## Computed density and volume per atom for crystals that contain yttrium

The values in this table come from r2SCAN+SOC calculations in the unnamed code and cover the density and volume per atom of 11 crystals that contain yttrium.

| crystal | structure | density (g/cm³) | volume per atom (Å³) |
|---|---|---|---|
| ThYN2 | P4/mmm | 9.0 | 16.090 |
| Y3Zn2Au | P4/mmm | 7.3 | 22.686 |
| Y2Ga8Co | P4/mmm | 6.8 | 17.727 |
| Y3Zn2Ag | P4/mmm | 6.1 | 22.994 |
| YGa2 | P6/mmm | 6.1 | 20.820 |
| YN | rock salt | 5.8 | 14.666 |
| Y3Zn2Cu | P4/mmm | 5.8 | 22.004 |
| Y3Sb2S | P-3m1 | 5.6 | 26.834 |
| YCuTe2 | I-42d | 5.1 | 33.163 |
| YC2 | I4/mmm | 4.5 | 13.926 |
| YInF6 | P4/mmm | 3.4 | 19.170 |

Across these crystals, knowing the density tells little about the volume per atom. The density depends on two quantities only: the mean atomic mass and the volume per atom. Their quotient, in u per Å³, times 1.6605 yields g/cm³. The volume per atom ranges from 13.926 Å³ for YC2 to 33.163 Å³ for YCuTe2.